Calculated volumes per atom of crystals of space group Imm2 that contain tin

The table lists the volumes per atom of 8 crystals of space group Imm2 that contain tin, calculated with PBE in VASP 6.6.1. No calculation is needed for the mean atomic mass, which follows from the composition given by the formula.

```
crystal     mean atomic mass (u)  volume per atom (Å³)
TiSnAs2Se2                    79                 22.40
Sn2TeS3                       77                 27.05
Ge3SnSe2S2                    70                 24.07
Co2SiSn                       66                 14.88
SiGe4Sn                       73                 25.43
TiSnAs2Te2                    95                 24.22
TiSnAs2S2                     63                 20.43
Cd2SnTe2Se                   113                 28.28
```

The largest volume per atom in the table belongs to Cd2SnTe2Se (28.28 Å³), the smallest volume per atom to Co2SiSn (14.88 Å³). A larger volume per atom is, for most entries, accompanied by a higher mean atomic mass.

Compared with TiSnAs2Te2, Sn2TeS3 combines a larger volume per atom (27.05 Å³ versus 24.22 Å³) with a lower mean atomic mass (77 u versus 95 u), contrary to the tendency stated above. The comparison of SiGe4Sn with TiSnAs2Se2 also departs from the trend. Although the volume per atom of SiGe4Sn is larger (25.43 Å³ compared with 22.40 Å³), its mean atomic mass of 73 u is lower than the 79 u found for TiSnAs2Se2. Although the volume per atom of Ge3SnSe2S2, 24.07 Å³, is almost equal to that of TiSnAs2Te2, 24.22 Å³, their mean atomic masses differ clearly, at 70 u and 95 u.